We consider 9 films that contain aluminium. Their work function and density of states near the Fermi level were calculated at the r2SCAN+SOC level with the unnamed code and are listed in the table. Relaxation of the crystal structures had been carried out earlier, with PBE.

\begin{tabular}{lrrrr}
\hline
crystal & crystal structure & film & work function (eV) & DOS within 0.2 eV of the Fermi level (states/eV per atom) \\
\hline
LaAl3Ag(100) & I4mm & 8.7 Å & 4.012 & 0.562 \\
Al3Ru5Ge2(110) & – & 11 Å, Ge at the surface & 4.667 & 0.768 \\
Al2CuIr(110) & Cmme & 6.5 Å & 4.809 & 0.471 \\
TiAl4W(010) & Amm2 & 9.6 Å & 4.354 & 0.595 \\
Al4CuRu(100) & P4/nmm & 6.2 Å & 4.360 & 0.501 \\
AlRu(110) & – & 11 Å, Al at the surface & 4.768 & 0.944 \\
AlAg(11-20) & R-3m & 13.3 Å & 4.382 & 0.381 \\
Ti2Al3Ru5(110) & – & 11 Å, Ti at the surface & 4.787 & 0.677 \\
Al3Ru5Si2(110) & – & 11 Å, Si at the surface & 4.764 & 0.700 \\
\hline
\end{tabular}

The data give no clear sign that the work function depends on the density of states near the Fermi level.